Distance to the site's neighbours and change in volume per atom across point defects in crystals that contain oxygen

Below are 12 point defects in crystals that contain oxygen. The distance to the site's neighbours and change in volume per atom shown for them are MACE-MPA-0+D3(BJ) results from MACE 0.3.16.

| crystal | crystal structure | defect | mean distance to neighbours (Å) | change in volume (%) |
|---|---|---|---|---|
| ZrHfO4 | P-4m2 | 12.5% Bi | 2.294 | 1.92 |
| Ta2O5 | Cmmm | 25% Pd | 1.985 | -1.08 |
| HfCdAs2O8 | I-4m2 | Si-doped, cell of 36 atoms | 1.662 | -1.37 |
| LiTaO3 | R-3 | 12.5% W | 1.965 | -0.02 |
| HgO | Pnma | N-doped, cell of 32 atoms | 2.082 | -0.92 |
| HfGeO4 | Cmmm | 6.25% N | 1.973 | 0.45 |
| CaV2O5 | Pmmn | S-doped, cell of 32 atoms | 2.106 | 2.63 |
| AlGa3O6 | R3 | Pb-doped, cell of 40 atoms | 2.174 | 4.44 |
| ZnGa2O4 | spinel | Pb-doped, cell of 28 atoms | 2.212 | 4.20 |
| Al2O3 | C2/m | Cd-doped, cell of 40 atoms | 2.070 | 3.02 |
| MgZnO2 | R3m | Cu-doped, cell of 32 atoms | 2.003 | -0.15 |
| ZnAg2SiO4 | Pc | In-doped, cell of 32 atoms | 2.066 | 2.62 |

ZrHfO4 with 12.5% Bi has the largest distance to the site's neighbours here, 2.294 Å. Si-doped HfCdAs2O8 has the smallest, 1.662 Å. The distance to the site's neighbours and the change in volume per atom tend to move together. A larger distance to the site's neighbours usually comes with a larger change in volume per atom. There can be exceptions. Compare ZrHfO4 with 12.5% Bi with Cd-doped Al2O3. The distance to the site's neighbours is 2.294 Å for ZrHfO4 with 12.5% Bi and 2.070 Å for Cd-doped Al2O3. The change in volume per atom is 1.92 % for ZrHfO4 with 12.5% Bi and 3.02 % for Cd-doped Al2O3. So here the trend breaks, since the change in volume per atom of ZrHfO4 with 12.5% Bi is smaller.